**A comparison of formation energies across crystals that contain hafnium**

The table below lists the formation energies of 12 crystals that contain hafnium, as calculated with RPA@r2SCAN in VASP 6.6.1. Prior to these calculations, all structures were relaxed with r2SCAN. It should be kept in mind that the mean atomic mass is determined by the formula, not by the calculations.

| crystal | formation energy (eV/atom) | mean atomic mass (u) |
|---|---|---|
| HfAu2 (I4/mmm) | -0.544 | 190.81 |
| HfMnIrGe (F-43m) | -0.473 | 124.57 |
| HfRhP (half-Heusler) | -0.996 | 104.12 |
| HfWSiC (R3m) | -0.288 | 100.61 |
| HfN (zinc blende) | -1.434 | 96.25 |
| HfNbW2N4 (P3m1) | -0.656 | 86.89 |
| HfPbO3 (cubic perovskite) | -2.726 | 86.74 |
| ZrHf2WN4 (P3m1) | -1.262 | 86.01 |
| HfZnN2 (P3m1) | -1.101 | 67.97 |
| ScHfN2 (R-3m) | -1.985 | 62.87 |
| HfTiO4 (I-4m2) | -3.426 | 48.39 |
| HfSi3O8 (Immm) | -2.967 | 32.56 |

The formation energy is highest for HfWSiC, at -0.288 eV/atom, and lowest for HfTiO4, at -3.426 eV/atom. The mean atomic mass and the formation energy rise together in most cases, though not in every pair of crystals. HfAu2 departs from this trend. Its mean atomic mass is higher than that of HfWSiC (190.81 u against 100.61 u), yet its formation energy is lower (-0.544 eV/atom against -0.288 eV/atom). The comparison of HfN with HfZnN2 likewise departs from the trend. Here HfN exhibits the higher mean atomic mass (96.25 u versus 67.97 u), yet its formation energy of -1.434 eV/atom is lower than the -1.101 eV/atom found for HfZnN2. For HfNbW2N4 and HfPbO3 the mean atomic mass is practically the same (86.89 u and 86.74 u), whereas the formation energy is not (-0.656 eV/atom and -2.726 eV/atom).